For 13 films with (11-20) faces, band gap, electron affinity and ionisation energy were calculated with PBE+D3(BJ) in VASP, and the table gives the results. Before these calculations, all structures had been relaxed with PBE.

```
crystal            crystal structure   film  band gap (eV)  electron affinity (eV)  ionisation energy (eV)
RbKH2(11-20)                    R-3m  4.1 Å          2.439                   0.985                   3.424
Sr2ClF3(11-20)                   R3m  8.3 Å          4.987                   1.415                   6.402
CaHCl(11-20)                P6_3/mmc  7.7 Å          3.339                   1.713                   5.052
RbLuSO(11-20)                    R3m  5.5 Å          1.988                   2.221                   4.209
CaAl2SiPb(11-20)                P3m1  8.7 Å          0.197                   3.497                   3.694
Al2O3(11-20)                    R-3c  4.8 Å          2.918                   3.762                   6.679
AlIn2SbAs2(11-20)               P3m1  8.7 Å          0.970                   3.946                   4.916
AlGa2SbAs2(11-20)               P3m1  8.3 Å          0.926                   3.970                   4.895
GaAlAs2(11-20)                   R3m  8.1 Å          1.117                   4.052                   5.169
MgZnO2(11-20)                   R-3m  4.6 Å          0.224                   4.119                   4.343
ZnHgBiBr(11-20)                 P3m1  9.4 Å          0.485                   4.163                   4.648
AlBAs2(11-20)                    R3m  9.3 Å          0.429                   4.488                   4.917
InN(11-20)                  wurtzite  7.2 Å          0.517                   4.813                   5.331
```

InN(11-20) has the largest electron affinity in the table, 4.813 eV. The smallest belongs to RbKH2(11-20), with 0.985 eV. Band gap and electron affinity tend to move in opposite directions in this table. An exception is GaAlAs2(11-20). Its band gap, 1.117 eV, is larger than that of CaAl2SiPb(11-20), 0.197 eV, but its electron affinity, 4.052 eV, is larger than the 3.497 eV of CaAl2SiPb(11-20).